Comparison of density of states near the Fermi level and Fermi velocity across crystals that contain copper

For 13 crystals that contain copper, the density of states near the Fermi level and Fermi velocity were calculated with rSCAN, using GPAW, and the results are collected in the following table. All structures used here had been relaxed beforehand, with r2SCAN. The mean atomic mass is included for reference. It is fixed by the formula and does not come from the calculations.

<table>
<tr><th>crystal</th><th>structure</th><th>mean atomic mass (u)</th><th>DOS within 0.2 eV of the Fermi level (states/eV per atom)</th><th>mean Fermi velocity (×10⁵ m/s)</th></tr>
<tr><td>CuSn</td><td>R-3m</td><td>91.13</td><td>0.35</td><td>12.565</td></tr>
<tr><td>InCu</td><td>R-3m</td><td>89.18</td><td>0.35</td><td>12.546</td></tr>
<tr><td>CuBi</td><td>rock salt</td><td>136.26</td><td>0.45</td><td>12.275</td></tr>
<tr><td>InCu3</td><td>Cu3Au type</td><td>76.36</td><td>0.27</td><td>12.251</td></tr>
<tr><td>Mg2Cu</td><td>antifluorite</td><td>37.39</td><td>0.45</td><td>9.945</td></tr>
<tr><td>CuAu2Sn</td><td>P-6m2</td><td>144.05</td><td>0.33</td><td>9.850</td></tr>
<tr><td>AlCu</td><td>CsCl type</td><td>45.26</td><td>0.29</td><td>9.085</td></tr>
<tr><td>CuPd2Sn</td><td>P-6m2</td><td>98.77</td><td>0.38</td><td>6.712</td></tr>
<tr><td>CoCuSn2</td><td>P-3m1</td><td>89.97</td><td>0.59</td><td>6.059</td></tr>
<tr><td>NbCu</td><td>R-3m</td><td>78.23</td><td>0.83</td><td>5.616</td></tr>
<tr><td>TaCu</td><td>R-3m</td><td>122.25</td><td>0.72</td><td>5.574</td></tr>
<tr><td>CuPt3</td><td>Cmmm</td><td>162.20</td><td>0.79</td><td>5.221</td></tr>
<tr><td>CuO</td><td>P4_2/mmc</td><td>39.77</td><td>0.55</td><td>2.974</td></tr>
</table>

The Fermi velocity ranges from 2.974 ×10⁵ m/s for CuO to 12.565 ×10⁵ m/s for CuSn. Crystals with a higher Fermi velocity are generally found to have a lower density of states near the Fermi level, although the trend is not followed in every case. Exceptions do occur. For CuBi, a Fermi velocity of 12.275 ×10⁵ m/s is found together with a density of states near the Fermi level of 0.45 states/eV per atom, and for AlCu, a Fermi velocity of 9.085 ×10⁵ m/s together with a density of states near the Fermi level of 0.29 states/eV per atom. Thus CuBi has the higher Fermi velocity, but its density of states near the Fermi level is higher.